**Volume per atom and density of crystals that contain thallium**

In this section we look at 8 crystals that contain thallium, whose volume per atom and density were calculated with vdW-DF-C09 in SIESTA and are given in the table below.

| crystal | volume per atom (Å³) | density (g/cm³) |
|---|---|---|
| Cs2MnTlH6 (Fm-3m) | 16.5 | 5.35 |
| Cs2MnTlF6 (Fm-3m) | 18.4 | 5.77 |
| YTlS2 (R-3m) | 25.3 | 5.87 |
| TlCdCl3 (cubic perovskite) | 27.4 | 5.13 |
| Ga4Tl4Se7S (Pm) | 27.4 | 6.36 |
| TlSe (I4/mcm) | 28.0 | 8.40 |
| TlCl (rock salt) | 31.9 | 6.24 |
| Tl2BrCl (R-3m) | 33.8 | 6.43 |

In most cases, a crystal with a higher density also has a larger volume per atom, though this should be read as a tendency rather than a strict rule. Cs2MnTlF6 is one case that doesn't fit. Its density of 5.77 g/cm³ is higher than the 5.13 g/cm³ of TlCdCl3. Its volume per atom of 18.4 Å³ is smaller than the 27.4 Å³ of TlCdCl3. The relation we use throughout is that density equals mean atomic mass divided by volume per atom. With the mass in u and the volume in Å³, the factor 1.6605 converts this to g/cm³.